# A table of formation energy, volume per atom and lattice parameter c for crystals of the NiAs type

Here we have 9 crystals of the NiAs type, and for each one the formation energy, volume per atom and lattice parameter c were calculated with PET-OMat-S, using UPET 0.3.1.

\begin{tabular}{lrrr}
\hline
crystal & formation energy (eV/atom) & volume per atom (Å³) & c (Å) \\
\hline
AlN & -1.1327 & 8.61 & 4.8898 \\
TiTe & -0.6027 & 21.42 & 7.1177 \\
CoP & -0.5057 & 11.96 & 4.8626 \\
IrSn & -0.2303 & 19.91 & 5.6874 \\
CoSe & -0.1396 & 14.75 & 5.1940 \\
NbTe & -0.0222 & 24.13 & 5.3999 \\
GaN & 0.0863 & 10.02 & 5.1176 \\
AuSi & 0.1486 & 18.44 & 5.6761 \\
InN & 0.4067 & 13.47 & 5.7140 \\
\hline
\end{tabular}

The volume per atom and the lattice parameter c go the same way on the whole, in that the larger the one, the larger the other, as a rule rather than without fail. An exception is NbTe: its volume per atom is larger than that of InN (24.13 Å³ against 13.47 Å³), yet its lattice parameter c is smaller (5.3999 Å against 5.7140 Å). In AlN 8.61 Å³, GaN 10.02 Å³, InN 13.47 Å³, one element steps down its group while the rest stay put, and each step raises the volume per atom. If you run down the column, NbTe has the largest volume per atom at 24.13 Å³, and AlN has the smallest at 8.61 Å³. Of the crystals here, 3 contain nitrogen. Their mean volume per atom is 10.70 Å³, against 18.44 Å³ for the others.